### Values of minimum direct gap, formation energy and volume per atom across crystals of four elements

Calculations with r2SCAN in GPAW give the minimum direct gap, formation energy and volume per atom of 12 crystals of four elements, collected in the table.

```
crystal      structure  minimum direct gap (eV)  formation energy (eV/atom)  volume per atom (Å³)
ScAl2B5P8           Cm                      0.6                     −0.2657                  15.0
Zn2PHSe5           P-1                      2.1                     −0.3512                  25.4
GaIn3Te2S2        F222                      0.2                     −0.3920                  28.7
AlIn3As2P2          C2                      1.1                     −0.4629                  25.5
Al4In2As3P3         Cm                      2.1                     −0.5717                  23.3
Hf2Al3C2N3        Imm2                      0.5                     −1.0275                  10.4
Na2Li2SeS          R3m                      3.3                     −1.3023                  21.1
Y2ScInN4          P4mm                      0.8                     −1.4702                  13.4
HfSiSn2O8         Immm                      3.0                     −2.4730                  11.1
ScTi2AuO6        I-42m                      1.4                     −2.6365                  10.9
ZrHfPb2O6       P4/mmm                      2.9                     −2.6908                  14.2
LuYAl2O6         Fm-3m                      3.5                     −3.4328                   9.9
```

With 28.7 Å³, GaIn3Te2S2 shows the largest volume per atom. LuYAl2O6 shows the smallest, with 9.9 Å³. In most cases, the formation energy is higher where the volume per atom is larger. Compared with Hf2Al3C2N3, ZrHfPb2O6 has a larger volume per atom, 14.2 Å³ against 10.4 Å³, and nevertheless a lower formation energy, −2.6908 eV/atom against −1.0275 eV/atom.